# Computed minimum optical phonon frequency and bulk modulus of crystals that contain platinum

For 10 crystals that contain platinum, I calculated the minimum optical phonon frequency and bulk modulus with MACE-MPA-0, using MACE. The values are collected below.

| crystal | min. optical phonon at Γ (cm⁻¹) | bulk modulus (GPa) |
|---|---|---|
| Co2Ni5Pt (Cmmm) | 114.9 | 220 |
| FePt (P4/mmm) | 146.1 | 208 |
| NiAgPt2 (R-3m) | 51.1 | 187 |
| NiPt3Si4 (Pm) | 47.2 | 179 |
| CaPt3O6 (Cmmm) | 106.1 | 167 |
| Ni7PtSi8 (Cm) | 76.5 | 165 |
| Hf4PtSi3 (Pm) | 78.5 | 154 |
| Al8CoNi4Pt (P2/m) | 101.0 | 145 |
| Ga2Pt (antifluorite) | 145.6 | 90 |
| La2Al6AuPt (Cm) | 52.2 | 87 |

In this set of crystals, the bulk modulus and the minimum optical phonon frequency do not appear to be related in any clear way. The 3 crystals that contain silicon have a mean minimum optical phonon frequency of 67.4 cm⁻¹, against 102.4 cm⁻¹ for the others.